Density of states near the Fermi level, change in volume per atom and distance to the site's neighbours of point defects in crystals that contain iron

Below are density of states near the Fermi level, change in volume per atom and distance to the site's neighbours for 10 point defects in crystals that contain iron. The values were computed with PBEsol, using VASP.

| crystal | crystal structure | defect | DOS within 0.4 eV of the Fermi level (states/eV per atom) | change in volume (%) | mean distance to neighbours (Å) |
|---|---|---|---|---|---|
| Fe5Ni3Pt2 | P4/mmm | 10% Ru | 0.887 | 0.877 | 2.662 |
| GaFe3 | P6_3/mmc | Cd-doped, cell of 24 atoms | 0.777 | 2.474 | 2.627 |
| FeCo7 | P4/mmm | 14.3% Au | 1.189 | 7.828 | 2.565 |
| FeNi | P4/mmm | Au-doped, cell of 32 atoms | 0.796 | 2.283 | 2.564 |
| Fe | bcc | 12.5% Ta | 0.744 | 7.889 | 2.476 |
| FeNi3 | I4/mmm | 20% Cu | 1.040 | 0.035 | 2.475 |
| LiFeP | P4/nmm | 25% Sb | 0.545 | 7.944 | 2.465 |
| FeCo | P3m1 | 8.33% Ni | 1.397 | 0.198 | 2.458 |
| Fe2Ni | CdI2 type | Cu-doped, cell of 27 atoms | 1.275 | 0.204 | 2.453 |
| Fe2TeO6 | P4_2/mnm | 8.33% P | 0.553 | 12.020 | 2.169 |

In most cases, the higher the density of states near the Fermi level, the smaller the change in volume per atom. Compare FeCo7 with 14.3% Au and Fe5Ni3Pt2 with 10% Ru: density of states near the Fermi level 1.189 states/eV per atom against 0.887 states/eV per atom, change in volume per atom 7.828 % against 0.877 %. Here the higher density of states near the Fermi level comes with a change in volume per atom that is larger. The density of states near the Fermi level of FeCo with 8.33% Ni, 1.397 states/eV per atom, is the highest in the table. That of LiFeP with 25% Sb, 0.545 states/eV per atom, is the lowest.